The table lists 6 crystals of space group Fm-3m that contain nitrogen with their Debye temperature, bulk modulus, Poisson's ratio and lattice parameter a. We calculate all values with PET-OMAD-S in UPET 0.3.1.

| crystal | elastic Debye temperature (K) | bulk modulus (GPa) | Poisson's ratio | a (Å) |
|---|---|---|---|---|
| Sr6BiAsN2 | 312 | 41.8 | 0.1194 | 10.21 |
| Sr6BiPN2 | 323 | 43.5 | 0.1252 | 10.17 |
| Sr6BiSbN2 | 310 | 51.3 | 0.1685 | 10.30 |
| Sc6In2CN | 516 | 103.5 | 0.1840 | 8.92 |
| ZrHf6InN8 | 493 | 256.6 | 0.2675 | 9.05 |
| La6AlInN2 | 246 | 65.0 | 0.2967 | 10.16 |

Crystals with a higher bulk modulus mostly have a smaller lattice parameter a. An exception is Sr6BiSbN2 against Sr6BiAsN2. Its bulk modulus is higher (51.3 GPa against 41.8 GPa), yet its lattice parameter a is larger (10.30 Å against 10.21 Å). Sr6BiSbN2 has the largest lattice parameter a in the table, at 10.30 Å. Sc6In2CN has the smallest, at 8.92 Å. The mean lattice parameter a is 9.38 Å for the 3 crystals that contain indium and 10.23 Å for all others. The series Sr6BiPN2 10.17 Å, Sr6BiAsN2 10.21 Å, Sr6BiSbN2 10.30 Å changes one element down a group. The lattice parameter a grows at every step.

Not every crystal here is known to be makeable. These calculations do not settle that, and some crystals exist only on paper.